# Table: mean nearest-neighbour distance and density of states near the Fermi level of crystals of space group Pm that contain silicon

The 10 crystals of space group Pm that contain silicon in the following table were each treated with PBE in VASP, and the table shows the calculated mean nearest-neighbour distance and density of states near the Fermi level.

```
crystal,mean nearest-neighbour distance (Å),DOS within 0.2 eV of the Fermi level (states/eV per atom)
HfTi2WSi4,2.4993,0.54
HfNb3Si4,2.5287,0.53
HfPt3Si4,2.4863,0.49
Hf2NbNiSi4,2.4727,0.44
TiPt2IrSi4,2.4536,0.36
NiPdPt2Si4,2.3936,0.30
CoNi3Si4,2.2805,0.29
Zr2NiPtSi4,2.5261,0.29
Pt3IrSi4,2.4257,0.25
Si5Ge2C,2.1933,0.12
```

On the whole, the mean nearest-neighbour distance is larger where the density of states near the Fermi level is higher. Hf2NbNiSi4 and Zr2NiPtSi4 go against this tendency. The density of states near the Fermi level is higher for Hf2NbNiSi4 (0.44 states/eV per atom) than for Zr2NiPtSi4 (0.29 states/eV per atom), whereas the mean nearest-neighbour distance of Hf2NbNiSi4, 2.4727 Å, is smaller than that of Zr2NiPtSi4, 2.5261 Å. HfNb3Si4 has the largest mean nearest-neighbour distance in the table, at 2.5287 Å, whereas the smallest mean nearest-neighbour distance belongs to Si5Ge2C, at 2.1933 Å.